The 12 crystals that contain silicon in the table below are compared by their minimum optical phonon frequency and mean nearest-neighbour distance, which were computed with the unnamed plane-wave code at the PBE level. While the other values come from the calculations, the mean atomic mass is fixed by the formula of each crystal.

| crystal | mean atomic mass (u) | min. optical phonon at Γ (cm⁻¹) | mean nearest-neighbour distance (Å) |
|---|---|---|---|
| Si3N4 (P31c) | 20.0 | 194.2 | 1.7401 |
| Mg2SiSnO6 (R3) | 29.1 | 187.9 | 1.8972 |
| TiSiC2 (Cm) | 25.0 | 64.4 | 1.9313 |
| Si5GeC2 (Cm) | 29.6 | 106.3 | 1.9330 |
| Si7Ge (Pmm2) | 33.7 | 108.3 | 2.3729 |
| FeCo2Si (Heusler) | 50.4 | 235.4 | 2.4353 |
| Pd4Pt2Si2Ge (Amm2) | 105.0 | 44.9 | 2.4699 |
| SiGe2 (Pnnm) | 57.8 | 55.8 | 2.5445 |
| ZrTiSi2 (Pmn2_1) | 48.8 | 155.3 | 2.5454 |
| TaSi2 (Fddd) | 79.0 | 139.9 | 2.5484 |
| BaZn4Si3 (P4/mmm) | 60.4 | 63.8 | 2.6507 |
| YTiSi (P4/nmm) | 55.0 | 127.0 | 2.7910 |

At 2.7910 Å, the mean nearest-neighbour distance of YTiSi is the largest in the table, whereas Si3N4 has the smallest mean nearest-neighbour distance, with 1.7401 Å. In most cases, the crystals with a higher mean atomic mass are also the ones whose mean nearest-neighbour distance is larger, so the two properties tend to rise together. One exception can be seen when comparing Pd4Pt2Si2Ge with YTiSi. Although Pd4Pt2Si2Ge has the higher mean atomic mass (105.0 u against 55.0 u), its mean nearest-neighbour distance of 2.4699 Å is smaller than that of YTiSi, which is 2.7910 Å.